The following 10 crystals that contain germanium are listed with their effective electron mass and band gap, as calculated in GPAW 26.7.0 with PBEsol. Geometry relaxation was done separately, with r2SCAN. Unlike the other values, the mean atomic mass is not computed. It is derived from the formula.

| crystal | mean atomic mass (u) | electron mass (mₑ) | band gap (eV) |
|---|---|---|---|
| ZnGeAsP (P-4) | 60.98 | 0.06 | 0.8 |
| Cd2GeSn2O8 (C2/m) | 50.99 | 0.19 | 0.7 |
| Zn2GeSn2O8 (C2/m) | 43.75 | 0.20 | 1.1 |
| SiGeSn2O8 (Immm) | 38.84 | 0.22 | 1.3 |
| Na3AgGe2S6 (P1) | 42.87 | 0.32 | 1.4 |
| Ge7C5 (R3) | 47.37 | 0.32 | 0.5 |
| GeSnTeSe (R3m) | 99.48 | 0.37 | 0.4 |
| Na2GeS3 (Cmc2_1) | 35.80 | 0.41 | 2.3 |
| Si4GeSnN8 (Pm) | 29.70 | 0.43 | 2.8 |
| Si3GeO8 (P3) | 23.74 | 1.36 | 5.1 |

The table shows a tendency toward a smaller effective electron mass in crystals with a higher mean atomic mass. Against the tendency: mean atomic mass 99.48 u for GeSnTeSe and 43.75 u for Zn2GeSn2O8, effective electron mass 0.37 mₑ and 0.20 mₑ. The effective electron mass of GeSnTeSe is thus larger despite its higher mean atomic mass. Si3GeO8 has the largest effective electron mass in the table (1.36 mₑ), ZnGeAsP the smallest (0.06 mₑ). Crystals that contain silicon (3 of them) average 0.67 mₑ in effective electron mass. The remaining crystals average 0.27 mₑ. Synthesizability is not addressed here. Some of the crystals are known only on paper.